## Results for crystals that contain selenium: band gaps

In the table, calculated values of the band gaps are given for 10 crystals that contain selenium. The calculations were performed with VASP at the LAK level. The geometries used were obtained from a preceding relaxation with PBE. The mean atomic mass was determined from the formula of each crystal, not from the calculations.

```
crystal       structure  mean atomic mass (u)  band gap (eV)
Hg6Se5S            P3m1                 135.9            0.0
ZnCdSnPb2Se5         Cm                 110.6            0.9
WSnSe5             I4mm                  99.6            0.0
Cd6Se5S            P3m1                  91.8            1.4
La2ZnNiSe6          R-3                  87.6            0.0
Zn3Cd5Se8            Cm                  86.9            1.5
InCuSe2           I-42d                  84.1            0.2
Mg6Te5Se           P3m1                  71.9            2.8
Mg3Cd3Se5S         P3m1                  69.8            1.9
Zn6Se5S            P3m1                  68.3            2.2
```

The mean atomic mass and the band gap are found to change in opposite directions in most cases. Not every pair fits. For ZnCdSnPb2Se5 the mean atomic mass is 110.6 u and the band gap is 0.9 eV. For La2ZnNiSe6 they are 87.6 u and 0.0 eV. The band gap of ZnCdSnPb2Se5 is larger, although its mean atomic mass is higher. For Cd6Se5S relative to InCuSe2, too, the tendency is not observed. With 91.8 u against 84.1 u, the mean atomic mass of Cd6Se5S is higher, whereas its band gap of 1.4 eV is larger than the value of 0.2 eV found for InCuSe2. The mean atomic mass of La2ZnNiSe6, 87.6 u, is close to that of Zn3Cd5Se8, 86.9 u. The band gap, however, is 0.0 eV for La2ZnNiSe6 and 1.5 eV for Zn3Cd5Se8.